# Results for crystals that contain zinc: minimum optical phonon frequency and Debye temperature

Calculations were carried out with LAMMPS 22 Jul 2025 at the rigid-ion Morse level for 7 crystals that contain zinc. The minimum optical phonon frequency and Debye temperature obtained are listed below. The mean atomic mass is not a result of the calculations but follows directly from the chemical formula.

\begin{tabular}{lrrrr}
\hline
crystal & structure & min. optical phonon at Γ (cm⁻¹) & mean atomic mass (u) & elastic Debye temperature (K) \\
\hline
MgZnGe2O6 & Pmc2\_1 & 101 & 33.09 & 719.3 \\
ZnSiO3 & R32 & 146 & 28.29 & 603.9 \\
Zn2SiO4 & Pbam & 99 & 31.83 & 636.7 \\
Mg4Zn3O7 & Imm2 & 115 & 28.95 & 711.3 \\
SrZnSi2O6 & C2/c & 82 & 30.52 & 529.1 \\
Mg3ZnO4 & Cmmm & 170 & 25.29 & 754.3 \\
CaZn2O3 & I4/mmm & -100 & 36.47 & 447.1 \\
\hline
\end{tabular}

Of all entries, Mg3ZnO4 has the highest Debye temperature and CaZn2O3 the lowest, with 754.3 K and 447.1 K respectively. Crystals with a higher Debye temperature tend to have a higher minimum optical phonon frequency as well. Not every pair fits. For MgZnGe2O6 the Debye temperature is 719.3 K and the minimum optical phonon frequency is 101 cm⁻¹. For ZnSiO3 they are 603.9 K and 146 cm⁻¹. The minimum optical phonon frequency of MgZnGe2O6 is lower, although its Debye temperature is higher. A mean Debye temperature of 728.3 K is obtained for the 3 crystals that contain magnesium, compared with 554.2 K for the rest.

For the tabulated phonon frequencies, a negative sign marks an imaginary value. A structure that shows one or more such values is not stable in its present form.